## Data set: volume per atom, density of states near the Fermi level, density and Fermi velocity of crystals that contain tungsten

Each row holds one of 12 crystals that contain tungsten, with its volume per atom, density of states near the Fermi level, density and Fermi velocity as calculated by PBE in CP2K.

| crystal | structure | volume per atom (Å³) | DOS within 0.2 eV of the Fermi level (states/eV per atom) | density (g/cm³) | mean Fermi velocity (×10⁵ m/s) |
|---|---|---|---|---|---|
| HfWN2 | P-3m1 | 10.92 | 0.22 | 14.835 | 4.1 |
| WC | NiAs type | 10.50 | 0.29 | 15.486 | 4.1 |
| TaWN2 | Imm2 | 10.50 | 0.35 | 15.524 | 5.4 |
| HfWCN | P3m1 | 11.17 | 0.37 | 14.439 | 3.6 |
| NbW3 | P2/m | 16.47 | 0.38 | 16.240 | 7.6 |
| NbWMo | P3m1 | 16.51 | 0.49 | 12.494 | 7.8 |
| WSi | Cmmm | 14.52 | 0.59 | 12.121 | 8.0 |
| TiAlWC | R3m | 13.67 | 0.60 | 8.219 | 3.3 |
| NbWSiC | P3m1 | 13.28 | 0.68 | 9.901 | 2.9 |
| VWMoC | P3m1 | 13.17 | 1.01 | 10.807 | 2.6 |
| WSiGe2 | P-4m2 | 22.90 | 1.01 | 6.475 | 3.0 |
| Al2W | antifluorite | 18.98 | 1.13 | 6.933 | 3.8 |

At 16.240 g/cm³, the density of NbW3 is the highest in the table. WSiGe2 sits at the other end with 6.475 g/cm³. As a rule, though not without exceptions, the density is lower where the density of states near the Fermi level is higher. The tendency does not hold for NbW3 and HfWN2. Although NbW3 has a higher density of states near the Fermi level (0.38 states/eV per atom, against 0.22 states/eV per atom for HfWN2), its density of 16.240 g/cm³ is higher than the 14.835 g/cm³ of HfWN2. VWMoC and TiAlWC give another counterexample. Compared with TiAlWC, VWMoC shows a higher density of states near the Fermi level (1.01 states/eV per atom versus 0.60 states/eV per atom) together with a higher density (10.807 g/cm³ versus 8.219 g/cm³). The mean density is 14.933 g/cm³ among the 3 crystals that contain nitrogen and 10.964 g/cm³ among the others.